**Computed minimum direct gap, electron affinity, surface energy and ionisation energy across films that contain selenium**

This table holds calculated minimum direct gap, electron affinity, surface energy and ionisation energy for 8 films that contain selenium. The method was PBEsol, and the program was VASP.

| crystal | crystal structure | film | minimum direct gap (eV) | electron affinity (eV) | surface energy (J/m²) | ionisation energy (eV) |
|---|---|---|---|---|---|---|
| Ag2SeO4(001) | Fddd | 6.3 Å | 1.0 | 5.69 | 0.3 | 6.67 |
| Mg2Zn2SeS3(11-20) | P3m1 | 7.9 Å | 2.7 | 3.44 | 0.5 | 6.12 |
| Mg2ZnSe2S(100) | Cmc2_1 | 18.5 Å | 2.5 | 3.56 | 0.5 | 6.06 |
| Zn2CdSe2S(11-20) | P3m1 | 8.1 Å | 1.8 | 4.01 | 0.4 | 5.81 |
| HgCdSe2(11-20) | P3m1 | 4.3 Å | 1.7 | 3.91 | 0.2 | 5.66 |
| Zn3CdHgSe5(100) | Imm2 | 4.1 Å | 1.7 | 3.75 | 0.3 | 5.46 |
| Cd2TeSe(11-20) | P3m1 | 11.1 Å | 1.3 | 4.18 | 0.2 | 5.45 |
| Zn2Hg3Te4Se(11-20) | R3m | 8.8 Å | 1.0 | 4.11 | 0.1 | 5.11 |

The 3 crystals that contain sulfur have a mean surface energy of 0.5 J/m². The rest average 0.2 J/m². In most cases, where the minimum direct gap is larger, the surface energy is higher. Compare HgCdSe2(11-20) and Ag2SeO4(001). HgCdSe2(11-20) has the larger minimum direct gap, 1.7 eV against 1.0 eV. Its surface energy, 0.2 J/m², is still lower than the 0.3 J/m² of Ag2SeO4(001).